### Density and band gap across crystals that contain oxygen

Ran 8 crystals that contain oxygen in VASP with PBE. The table lists the resulting density and band gap.

| crystal | density (g/cm³) | band gap (eV) |
|---|---|---|
| HfWO4 (P2_1) | 10.6 | 0.0 |
| ReMoTeO9 (Amm2) | 4.8 | 0.0 |
| CrReO6 (P4/mmm) | 5.4 | 0.0 |
| BaSr2Pb3O9 (P-3m1) | 7.4 | 0.0 |
| Rb3BrO (Pm-3m) | 3.4 | 0.4 |
| BAsO4 (P3_121) | 3.8 | 3.9 |
| Ca2SeSO6 (Pmn2_1) | 3.2 | 4.2 |
| Sr2VPtO6 (P4/mmm) | 6.9 | 0.0 |

The density of HfWO4 is the highest here, 10.6 g/cm³. That of Ca2SeSO6 is the lowest, 3.2 g/cm³. Crystals with a higher density mostly have a smaller band gap. Not without exceptions. Not all pairs follow. For BAsO4, density is 3.8 g/cm³ and band gap is 3.9 eV. For Rb3BrO, density is 3.4 g/cm³ and band gap is 0.4 eV. So the higher density comes with the larger band gap here.